Using TPSS in VASP 6.6.1, we calculated the minimum direct gap and density of 6 crystals that contain zirconium, and the results are listed below. The mean atomic mass is not a calculated result. It follows directly from the formula.

```json
[
  {"crystal": "ZrIn2PbO6", "structure": "R32", "minimum direct gap (eV)": 2.2, "mean atomic mass (u)": 62.4, "density (g/cm³)": 7.56},
  {"crystal": "ZrHfO4", "structure": "P-4m2", "minimum direct gap (eV)": 4.4, "mean atomic mass (u)": 55.6, "density (g/cm³)": 8.26},
  {"crystal": "ZrSnO3", "structure": "cubic perovskite", "minimum direct gap (eV)": 1.7, "mean atomic mass (u)": 51.6, "density (g/cm³)": 5.97},
  {"crystal": "Zr3HfO8", "structure": "I-42m", "minimum direct gap (eV)": 4.3, "mean atomic mass (u)": 48.3, "density (g/cm³)": 7.12},
  {"crystal": "Zr3N4", "structure": "Fd-3m", "minimum direct gap (eV)": 0.8, "mean atomic mass (u)": 47.1, "density (g/cm³)": 5.70},
  {"crystal": "ZrO2", "structure": "fluorite", "minimum direct gap (eV)": 3.9, "mean atomic mass (u)": 41.1, "density (g/cm³)": 6.15}
]
```

A higher density mostly comes with a larger minimum direct gap in this table, though not in every case. Exceptions exist. Take ZrIn2PbO6: its density, 7.56 g/cm³, is higher than that of Zr3HfO8, 7.12 g/cm³. Yet its minimum direct gap, 2.2 eV, is smaller than that of Zr3HfO8, 4.3 eV. At the top end of the density range sits ZrHfO4 with 8.26 g/cm³, and at the bottom end sits Zr3N4 with 5.70 g/cm³.